### Crystals of four elements: mean nearest-neighbour distance, density, formation energy and minimum direct gap

The mean nearest-neighbour distance, density, formation energy and minimum direct gap shown for the following 7 crystals of four elements were obtained by calculation, with r2SCAN as the method and VASP as the code.

```json
[
  {"crystal": "ZrHf2TiO8 (C2/m)", "mean nearest-neighbour distance (Å)": 2.01, "density (g/cm³)": 7.191, "formation energy (eV/atom)": -3.705, "minimum direct gap (eV)": 2.95},
  {"crystal": "Al4SbAs2P (P-42m)", "mean nearest-neighbour distance (Å)": 2.45, "density (g/cm³)": 3.584, "formation energy (eV/atom)": -0.521, "minimum direct gap (eV)": 0.95},
  {"crystal": "ZnAg2SnS4 (Pmn2_1)", "mean nearest-neighbour distance (Å)": 2.39, "density (g/cm³)": 4.782, "formation energy (eV/atom)": -0.493, "minimum direct gap (eV)": 0.82},
  {"crystal": "Sr2ZrHfO6 (P4/mmm)", "mean nearest-neighbour distance (Å)": 2.23, "density (g/cm³)": 6.385, "formation energy (eV/atom)": -3.657, "minimum direct gap (eV)": 4.34},
  {"crystal": "ScGaIn4N6 (P3)", "mean nearest-neighbour distance (Å)": 2.06, "density (g/cm³)": 6.205, "formation energy (eV/atom)": -0.494, "minimum direct gap (eV)": 1.21},
  {"crystal": "ZnSi2SnO6 (C2/c)", "mean nearest-neighbour distance (Å)": 1.71, "density (g/cm³)": 4.200, "formation energy (eV/atom)": -2.378, "minimum direct gap (eV)": 3.68},
  {"crystal": "Sr2CuAuO4 (C2/m)", "mean nearest-neighbour distance (Å)": 2.09, "density (g/cm³)": 6.873, "formation energy (eV/atom)": -1.787, "minimum direct gap (eV)": 1.36}
]
```

The minimum direct gap is largest for Sr2ZrHfO6 and smallest for ZnAg2SnS4, with values of 4.34 eV and 0.82 eV. On the whole, the formation energy and the minimum direct gap move in opposite directions: a higher formation energy mostly goes with a smaller minimum direct gap.

The trend does not hold for Sr2ZrHfO6 and ZrHf2TiO8. Although Sr2ZrHfO6 has a higher formation energy (−3.657 eV/atom versus −3.705 eV/atom), its minimum direct gap is larger, at 4.34 eV compared with 2.95 eV. On average, the minimum direct gap is 3.08 eV for the 4 crystals that contain oxygen, and 0.99 eV for the rest.